This table gives computed elastic constant C12, Poisson's ratio and formation energy for 7 crystals of space group P4/mmm that contain sulfur. The calculations used PET-OMat-S as implemented in UPET.

| crystal | C12 (GPa) | Poisson's ratio | formation energy (eV/atom) |
|---|---|---|---|
| Hg4TeSe2S | 35.73 | 0.33 | 0.00 |
| HgSnTeS | 36.58 | 0.32 | −0.11 |
| GeSnTeS | 59.62 | 0.30 | −0.10 |
| PbSnS2 | 58.97 | 0.30 | −0.48 |
| GePb3S4 | 56.55 | 0.29 | −0.43 |
| Mg3SnTe2S2 | 35.20 | 0.26 | −0.79 |
| MgPbS2 | 54.39 | 0.25 | −0.81 |

We observe a positive trend between the formation energy and the Poisson's ratio. Exceptions may occur. An exception appears for GeSnTeS and HgSnTeS. Their formation energies are −0.10 eV/atom and −0.11 eV/atom, so the formation energy of GeSnTeS is higher. Their Poisson's ratios are 0.30 and 0.32, so the Poisson's ratio of GeSnTeS is lower. Averaged over the 3 crystals that contain lead, the formation energy is −0.57 eV/atom. The other crystals give a mean of −0.25 eV/atom. At 0.00 eV/atom, Hg4TeSe2S shows the highest formation energy of the set. MgPbS2 shows the lowest, with −0.81 eV/atom. Such calculations leave open whether each of these crystals can be made. Some are so far known only on paper.